For 10 crystals of three elements, the minimum optical phonon frequency and density were calculated with PBEsol in VASP. The values are given below.

| crystal | min. optical phonon at Γ (cm⁻¹) | density (g/cm³) |
|---|---|---|
| TaMoN2 (P-3m1) | 171.4 | 12.40 |
| NbGaPt (half-Heusler) | 191.8 | 11.04 |
| MnAg2Sn (Heusler) | 103.1 | 9.15 |
| MnCo2Ge (Heusler) | 224.1 | 9.02 |
| CoPdSi2 (P2_1) | 103.5 | 7.55 |
| Zr3HfO8 (I-42m) | 85.3 | 7.28 |
| ScGaCu2 (Heusler) | 121.8 | 7.07 |
| LaIO (P4/nmm) | 59.3 | 6.02 |
| GaInSe2 (Pmn2_1) | 40.9 | 5.99 |
| AgInTe2 (P3m1) | 22.2 | 5.97 |

- A higher minimum optical phonon frequency tends to go with a higher density, though not in every case.
- Against the tendency, the density of MnCo2Ge is lower than that of TaMoN2 (9.02 g/cm³ against 12.40 g/cm³), although MnCo2Ge has the higher minimum optical phonon frequency (224.1 cm⁻¹ against 171.4 cm⁻¹).
- A further exception is found for ScGaCu2 and MnAg2Sn: ScGaCu2 has the higher minimum optical phonon frequency (121.8 cm⁻¹ against 103.1 cm⁻¹), yet its density is lower than that of MnAg2Sn (7.07 g/cm³ against 9.15 g/cm³).
- Density: maximum for TaMoN2 (12.40 g/cm³), minimum for AgInTe2 (5.97 g/cm³).